Crystals of space group I-4m2 that contain tungsten: lattice parameter c, mean nearest-neighbour distance and formation energy

Below are the lattice parameter c, mean nearest-neighbour distance and formation energy of 6 crystals of space group I-4m2 that contain tungsten. None of these values is measured: each was calculated with PBE, using Quantum ESPRESSO.

```
crystal  c (Å)  mean nearest-neighbour distance (Å)  formation energy (eV/atom)
TiWO4     8.70                                 1.97                       -2.36
W4CS      8.12                                 2.20                        0.49
ZrMnOsW   6.28                                 2.73                       -0.06
W4SN      7.97                                 2.23                        0.45
W4BS      8.19                                 2.24                        0.40
HfWO4     9.47                                 2.02                       -2.45
```

At the top of the range for lattice parameter c is HfWO4, with 9.47 Å. At the bottom is ZrMnOsW, with 6.28 Å. Crystals with a larger lattice parameter c tend to have a smaller mean nearest-neighbour distance, although the trend is not perfect. W4BS and W4CS go against this tendency. The lattice parameter c is larger for W4BS (8.19 Å) than for W4CS (8.12 Å), whereas the mean nearest-neighbour distance of W4BS, 2.24 Å, is larger than that of W4CS, 2.20 Å.